Calculated band gap, mean nearest-neighbour distance and density for crystals that contain selenium

For this table I ran VASP with PBEsol on 10 crystals that contain selenium and took their band gap, mean nearest-neighbour distance and density from the output.

| crystal | structure | band gap (eV) | mean nearest-neighbour distance (Å) | density (g/cm³) |
|---|---|---|---|---|
| Al4TeSeS2 | Pm | 1.553 | 2.364 | 3.034 |
| Zn2TeSe | Pmc2_1 | 1.027 | 2.493 | 5.581 |
| GaInSe3 | P6_3/mmc | 0.000 | 2.582 | 5.688 |
| Sn3PbSe8 | Cmmm | 0.000 | 2.682 | 5.869 |
| Ge2TeSe | R3m | 0.413 | 2.748 | 6.087 |
| La2TiFeSe6 | Fm-3m | 0.000 | 2.576 | 6.364 |
| MgHg5Se3S3 | Pm | 0.000 | 2.546 | 7.047 |
| HfSnSe4 | Pc | 0.000 | 2.674 | 7.361 |
| Pb4TeSeS2 | Cmmm | 0.000 | 3.018 | 8.040 |
| Hg2Pb3SeS4 | R3m | 0.000 | 2.861 | 8.541 |

Where the density is higher, the mean nearest-neighbour distance is mostly larger as well. Compare MgHg5Se3S3 with Sn3PbSe8. The density of MgHg5Se3S3 is 7.047 g/cm³, that of Sn3PbSe8 5.869 g/cm³, but the mean nearest-neighbour distance of MgHg5Se3S3, 2.546 Å, is smaller than that of Sn3PbSe8, 2.682 Å. Of all the crystals here, Hg2Pb3SeS4 has the highest density, 8.541 g/cm³, and Al4TeSeS2 the lowest density, 3.034 g/cm³.